Calculated values of Drude plasma energy and basal-plane product of resistivity and mean free path for 9 crystals of two elements follow. Method: PBE+D3(BJ), program: VASP. Mean atomic mass comes from the formula, not from the calculations.

```
crystal,structure,Drude plasma energy (eV),basal-plane product of resistivity and mean free path (×10⁻¹⁶ Ω m²),mean atomic mass (u)
AgAu,P4/mmm,8.45,8.954,152.4
LaI2,I4/mmm,2.45,25.983,130.9
NbTe2,P6_3/mmc,3.03,13.932,116.0
TaS2,CdI2 type,4.85,9.654,81.7
TaS2,P6_3/mmc,3.18,11.054,81.7
VSe2,P6_3/mmc,1.88,37.623,69.6
NbS2,P6_3/mmc,3.37,10.816,52.3
VS2,R3m,2.28,17.997,38.4
Ca2N,R-3m,2.66,21.773,31.4
```

Where the basal-plane product of resistivity and mean free path is larger, the Drude plasma energy is usually lower. The trend breaks for LaI2 and VS2. Although the basal-plane product of resistivity and mean free path of LaI2 is larger, at 25.983 ×10⁻¹⁶ Ω m² against 17.997 ×10⁻¹⁶ Ω m², its Drude plasma energy of 2.45 eV is higher than the 2.28 eV of VS2. Mean basal-plane product of resistivity and mean free path: 12.380 ×10⁻¹⁶ Ω m² for the 4 entries that contain sulfur, 21.653 ×10⁻¹⁶ Ω m² for the rest. Of all entries, VSe2 reaches the largest basal-plane product of resistivity and mean free path (37.623 ×10⁻¹⁶ Ω m²), while AgAu has the smallest (8.954 ×10⁻¹⁶ Ω m²).